Calculations with r2SCAN, run in GPAW, provide the distance to the site's neighbours and change in volume per atom of the 8 point defects in crystals that contain aluminium listed below.

| crystal | crystal structure | defect | mean distance to neighbours (Å) | change in volume (%) |
|---|---|---|---|---|
| Ta3Al5 | Pmmm | 20% Sn | 2.943 | 4.662 |
| AlGa3S6 | R3 | Pb-doped, cell of 30 atoms | 2.754 | 3.752 |
| AlGa5As5P | P3m1 | 20% Te | 2.706 | 6.033 |
| Al3Ga4As7 | R3m | Bi-doped, cell of 42 atoms | 2.646 | 1.571 |
| Al4GaAs5 | Cm | 25% Cd | 2.628 | 3.794 |
| Al4As3P | Pmm2 | Sn-doped, cell of 32 atoms | 2.606 | 1.789 |
| Al2GaIn3Sb3As3 | Cm | 16.7% Ge | 2.599 | -0.973 |
| Al2CoRu | I4/mmm | 25% Pt | 2.584 | 0.770 |

The change in volume per atom is largest for AlGa5As5P with 20% Te, with 6.033 %, and smallest for Al2GaIn3Sb3As3 with 16.7% Ge, with -0.973 %. As a rule, those crystals whose change in volume per atom is larger also have a distance to the site's neighbours that is larger. An exception is AlGa5As5P with 20% Te compared with Ta3Al5 with 20% Sn. Its change in volume per atom is larger: 6.033 % versus 4.662 %. Its distance to the site's neighbours is smaller: 2.706 Å versus 2.943 Å.